This table holds calculated mean nearest-neighbour distance, formation energy and density for 9 crystals of two elements. The method was MACE-MPA-0, and the program was MACE 0.3.16. Mean atomic masses come from the formulas, not from the calculations.

```json
[
  {"crystal": "HfFe (WC type)", "mean atomic mass (u)": 117, "mean nearest-neighbour distance (Å)": 2.6652, "formation energy (eV/atom)": 0.184, "density (g/cm³)": 11.769},
  {"crystal": "Co2Rh (P-6m2)", "mean atomic mass (u)": 74, "mean nearest-neighbour distance (Å)": 2.5145, "formation energy (eV/atom)": 0.050, "density (g/cm³)": 9.909},
  {"crystal": "RhB (NiAs type)", "mean atomic mass (u)": 57, "mean nearest-neighbour distance (Å)": 2.1456, "formation energy (eV/atom)": -0.401, "density (g/cm³)": 9.213},
  {"crystal": "NaBi2 (cubic Laves)", "mean atomic mass (u)": 147, "mean nearest-neighbour distance (Å)": 3.4978, "formation energy (eV/atom)": -0.121, "density (g/cm³)": 7.154},
  {"crystal": "Ti3O (P312)", "mean atomic mass (u)": 40, "mean nearest-neighbour distance (Å)": 2.1169, "formation energy (eV/atom)": -1.461, "density (g/cm³)": 4.889},
  {"crystal": "Nb7Co6 (R-3m)", "mean atomic mass (u)": 77, "mean nearest-neighbour distance (Å)": 2.5599, "formation energy (eV/atom)": -0.192, "density (g/cm³)": 8.899},
  {"crystal": "Nb5N6 (P6_3/mcm)", "mean atomic mass (u)": 50, "mean nearest-neighbour distance (Å)": 2.1679, "formation energy (eV/atom)": -1.092, "density (g/cm³)": 7.324},
  {"crystal": "Mn3N2 (I4/mmm)", "mean atomic mass (u)": 39, "mean nearest-neighbour distance (Å)": 1.9376, "formation energy (eV/atom)": -0.283, "density (g/cm³)": 6.779},
  {"crystal": "CoIr (C2/m)", "mean atomic mass (u)": 126, "mean nearest-neighbour distance (Å)": 2.5783, "formation energy (eV/atom)": 0.035, "density (g/cm³)": 16.153}
]
```

Broadly, formation energy rises with density. RhB and NaBi2 go against this tendency. The density of RhB is 9.213 g/cm³ and that of NaBi2 is 7.154 g/cm³, but the formation energy of RhB, −0.401 eV/atom, is lower than that of NaBi2, −0.121 eV/atom. Nb5N6 and Mn3N2 are also an exception: Nb5N6 has the higher density (7.324 g/cm³ against 6.779 g/cm³), yet its formation energy is lower (−1.092 eV/atom against −0.283 eV/atom). Of all entries, CoIr has the highest density (16.153 g/cm³) and Ti3O the lowest (4.889 g/cm³). The density averages 11.654 g/cm³ among the 3 crystals that contain cobalt and 7.855 g/cm³ among the rest.